Each row gives the calculated change in volume per atom and distance to the site's neighbours of one of 16 point defects in crystals that contain gallium (PBE+D3(BJ), the unnamed code).

| crystal | crystal structure | defect | change in volume (%) | mean distance to neighbours (Å) |
|---|---|---|---|---|
| Ga2In2Se3S | P3m1 | 16.7% As | −0.5 | 2.39 |
| Ga3InTeSe3 | P3m1 | Al-doped, cell of 32 atoms | 0.0 | 2.47 |
| Ga4TeSe2S | P3m1 | Sb-doped, cell of 32 atoms | 1.2 | 2.60 |
| GaIn7TeSe7 | P3m1 | As-doped, cell of 64 atoms | −0.3 | 2.60 |
| GaIn3S4 | P3m1 | Cd-doped, cell of 32 atoms | −1.0 | 2.58 |
| Ga8Te2Se3S3 | P3m1 | Ge-doped, cell of 48 atoms | 0.2 | 2.63 |
| Ga8Se7S | Cm | Al-doped, cell of 32 atoms | 0.0 | 2.40 |
| GaTlTeSe | P-6m2 | Sb-doped, cell of 32 atoms | −0.8 | 2.63 |
| Ga3InSe2S2 | P3m1 | Pb-doped, cell of 32 atoms | 1.3 | 2.70 |
| GaInS2 | P-6m2 | 6.25% Br | 2.3 | 2.86 |
| Ga3InTe2Se2 | P3m1 | Si-doped, cell of 32 atoms | −1.3 | 2.40 |
| Ga2Tl2TeSe3 | R3m | 8.33% Sb | 0.3 | 2.64 |
| Ga3InSe4 | P3m1 | 16.7% Sn | 2.3 | 2.74 |
| GaIn3Se4 | P3m1 | P-doped, cell of 32 atoms | −1.1 | 2.50 |
| Ga2GeSe | R3m | Cd-doped, cell of 64 atoms | 0.7 | 2.59 |
| GaIn3Te2Se2 | P3m1 | Pb-doped, cell of 32 atoms | 1.0 | 2.96 |

Pb-doped GaIn3Te2Se2 has the largest distance to the site's neighbours in the table, 2.96 Å, and Ga2In2Se3S with 16.7% As the smallest, 2.39 Å. Where the change in volume per atom is larger, the distance to the site's neighbours tends to be larger too. Compare Al-doped Ga3InTeSe3 and Sb-doped GaTlTeSe: the change in volume per atom is 0.0 % against −0.8 %, so larger for Al-doped Ga3InTeSe3, but the distance to the site's neighbours of Al-doped Ga3InTeSe3, 2.47 Å, is smaller than the 2.63 Å of Sb-doped GaTlTeSe. The same holds for Al-doped Ga8Se7S relative to Cd-doped GaIn3S4: with 0.0 % against −1.0 %, Al-doped Ga8Se7S has the larger change in volume per atom, and its distance to the site's neighbours is nevertheless smaller, at 2.40 Å against 2.58 Å.